**Point defects in crystals that contain rhodium, calculated defect formation energy and density of states near the Fermi level**

We calculated defect formation energy and density of states near the Fermi level for 18 point defects in crystals that contain rhodium with PBEsol. Quantum ESPRESSO was used for all runs. The results are listed below.

| crystal | crystal structure | defect | defect formation energy (eV) | DOS within 0.4 eV of the Fermi level (states/eV per atom) |
|---|---|---|---|---|
| Al2RhRu | P4/mmm | Rh-on-Ru antisite, cell of 32 atoms | −1.09 | 0.36 |
| RhO2 | P4_2/mnm | H interstitial, cell of 25 atoms | −0.73 | 0.53 |
| RhIr3 | I4/mmm | Rh-on-Ir antisite (site 1 of 2), cell of 32 atoms | −0.08 | 1.03 |
| RhRu | R-3m | Rh-on-Ru antisite, cell of 32 atoms | −0.03 | 1.08 |
| CuRh2N2Cl2 | R3m | Rh-on-Cu antisite (3-fold site), cell of 28 atoms | 0.30 | 0.47 |
| LiAl2Rh | I4/mmm | Al-on-Li antisite, +2% biaxial strain in the (001) plane, cell of 32 atoms | 0.81 | 0.35 |
| CuRh2Se4 | spinel | Cu-on-Rh antisite, cell of 28 atoms | 1.32 | 0.54 |
| Li4ZnRh2Pb | R3m | Li vacancy (site 4 of 4), cell of 31 atoms | 1.32 | 0.35 |
| PtRh | R-3m | Rh vacancy, cell of 31 atoms | 1.51 | 1.55 |
| CuRh2S4 | spinel | Cu vacancy, cell of 27 atoms | 1.56 | 0.56 |
| Rh | fcc | N interstitial, cell of 28 atoms | 1.57 | 1.33 |
| BaRh2As2 | I4/mmm | N interstitial, cell of 26 atoms | 1.68 | 0.52 |
| Rh2P | antifluorite | Rh vacancy, cell of 23 atoms | 1.81 | 0.36 |
| Cd2Rh | P4/mmm | Rh-on-Cd antisite, −0.8% biaxial strain in the (001) plane, cell of 24 atoms | 2.17 | 0.51 |
| RhB | NiAs type | Rh vacancy, cell of 31 atoms | 2.32 | 0.18 |
| YRh2 | cubic Laves | Rh vacancy, cell of 23 atoms | 2.48 | 0.74 |
| LaRh3B2 | P6/mmm | La vacancy, cell of 35 atoms | 3.03 | 0.41 |
| Rh2As | antifluorite | Rh-on-As antisite, cell of 24 atoms | 4.71 | 0.63 |

Knowing the density of states near the Fermi level of a crystal here says little about its defect formation energy. Of all crystals listed, the Rh vacancy in PtRh has the highest density of states near the Fermi level (1.55 states/eV per atom) and the Rh vacancy in RhB the lowest (0.18 states/eV per atom). Each defect is neutral. Its energy assumes that atoms are exchanged with the pure elements.